For 7 films with (100) faces, the table gives the band gap and ionisation energy calculated with LDA in PySCF 2.15.1. Relaxation of the structures had been done with PBE in advance.

| crystal | crystal structure | film | band gap (eV) | ionisation energy (eV) |
|---|---|---|---|---|
| GeSnO4(100) | Cmmm | 6.5 Å | 0.9 | 8.558 |
| SnO2(100) | rutile | 12.1 Å | 1.1 | 8.510 |
| Cs2SnCl6(100) | Fm-3m | 7.6 Å | 2.6 | 7.415 |
| Si2GeN4(100) | P2_1/m | 13.5 Å | 1.0 | 7.373 |
| CsPbBr3(100) | I4/mcm | 4.2 Å | 1.9 | 6.233 |
| Al2SeS(100) | Pmn2_1 | 7.5 Å | 1.4 | 5.929 |
| Sn2SeS(100) | Pmn2_1 | 8.2 Å | 0.8 | 5.364 |

For this set of crystals, ionisation energy and band gap vary without any clear connection. With 2.6 eV, Cs2SnCl6(100) has the largest band gap listed, while Sn2SeS(100) has the smallest at 0.8 eV. Close in ionisation energy (7.415 eV and 7.373 eV), Cs2SnCl6(100) and Si2GeN4(100) are clearly apart in band gap (2.6 eV and 1.0 eV).